### On the maximum shift of a host atom and outward shift of the neighbours of point defects in crystals that contain tungsten

In this table you will find 10 point defects in crystals that contain tungsten. I computed their maximum shift of a host atom and outward shift of the neighbours with PET-MAD-S 1.6, running UPET.

```
crystal,crystal structure,defect,max. shift of a host atom (Å),mean outward shift of neighbours (Å)
W3MoSi8,Cmmm,"Si vacancy (next to 3 Mo, 5 Si and 2 W), cell of 35 atoms",0.14,-0.029
WMoN2,Cmce,"N vacancy (next to 4 Mo and 2 W), cell of 31 atoms",0.16,-0.086
NbW2Mo2C5,P3m1,"W-on-Nb antisite, cell of 40 atoms",0.05,-0.041
WMo2S6,–,"W vacancy, sheet, cell of 35 atoms",0.07,0.001
ZrWN2,P-6m2,"N vacancy (next to 2 W and 3 Zr), cell of 31 atoms",0.23,-0.115
WP2,Cmc2_1,"P vacancy (4-fold site), cell of 35 atoms",0.21,-0.209
W2MoN3,R32,"N vacancy, cell of 23 atoms",0.05,0.045
TaWN2,Imm2,"Ta-on-W antisite, cell of 32 atoms",0.02,0.015
W3Si5Ge,Fmm2,"W vacancy (next to 3 Ge and 7 Si), cell of 26 atoms",0.21,-0.016
WN,NiAs type,"N vacancy, cell of 35 atoms",0.04,0.035
```

If I compare two crystals from the table, the one with the larger outward shift of the neighbours more often than not has the smaller maximum shift of a host atom. I would point to the N vacancy in W2MoN3 and the Ta-on-W antisite in TaWN2 as a case that goes against this. Although the N vacancy in W2MoN3 has the larger outward shift of the neighbours (0.045 Å, compared with 0.015 Å), its maximum shift of a host atom (0.05 Å) is larger than that of the Ta-on-W antisite in TaWN2 (0.02 Å). At one end of the range in outward shift of the neighbours stands the N vacancy in W2MoN3 with 0.045 Å, at the other the P vacancy in WP2 with −0.209 Å.